For 15 crystals of space group P3m1 that contain antimony we calculated the volumes per atom with PBE, running VASP 6.6.1, and the results are summarised below. The mean atomic mass is not a calculated result but follows from the formula.

```
crystal     mean atomic mass (u)  volume per atom (Å³)
GaB3Sb4                    73.65                  20.9
SiSbSe                     76.27                  22.7
Ga4SbAs3                   78.18                  25.2
AlGa3Sb2                   79.95                  23.6
AlIn3Sb2N2                 80.37                  20.8
Ge2Sb2O                    80.96                  22.0
GaIn3Sb2N2                 85.71                  20.7
Ga3Sb2As                   87.94                  28.0
Al2InSb3                   89.01                  32.2
GaSbTe2S                   95.75                  32.6
MgSnSb2                    96.63                  35.9
InSb2As3                   97.18                  27.2
In3SbAs2                  102.68                  31.9
AlIn2Sb3                  103.65                  34.3
In4Sb3As                  112.44                  34.8
```

The volume per atom generally follows the mean atomic mass: where one is higher, the other is usually larger. Not every pair fits. GaIn3Sb2N2 has a mean atomic mass of 85.71 u and SiSbSe one of 76.27 u, yet the volume per atom of GaIn3Sb2N2 (20.7 Å³) is smaller than that of SiSbSe (22.7 Å³). Although their mean atomic masses are close, at 96.63 u for MgSnSb2 and 97.18 u for InSb2As3, the volumes per atom differ clearly: 35.9 Å³ against 27.2 Å³. MgSnSb2 has the largest volume per atom in the table (35.9 Å³), and GaIn3Sb2N2 the smallest volume per atom (20.7 Å³).